Crystals of space group I4/mmm and their density of states near the Fermi level, Debye temperature and basal-plane Drude plasma energy

Each row is one of 10 crystals of space group I4/mmm. The columns give the density of states near the Fermi level, Debye temperature and basal-plane Drude plasma energy. These are calculated values (PBEsol, the unnamed code).

```
crystal   DOS within 0.2 eV of the Fermi level (states/eV per atom)  elastic Debye temperature (K)  basal-plane Drude plasma energy (eV)
LiHf2                                                           0.6                          210.9                                   3.9
InNi3                                                           1.4                          351.6                                   3.9
Ti3Cu2                                                          1.1                          412.9                                   4.5
Ti2GaCu                                                         1.1                          349.6                                   5.3
Ta3Cu2                                                          0.6                          300.1                                   5.4
HfTa2C3                                                         0.3                          584.0                                   6.7
NbRu2                                                           0.8                          355.8                                   6.7
Cu2AgAu                                                         0.3                          240.8                                   8.2
InCuAu2                                                         0.3                          154.2                                   8.7
Nb2MoCN2                                                        0.5                          645.4                                   8.8
```

The Debye temperature is highest for Nb2MoCN2 (645.4 K) and lowest for InCuAu2 (154.2 K). In this table, density of states near the Fermi level and Debye temperature show no clear relation.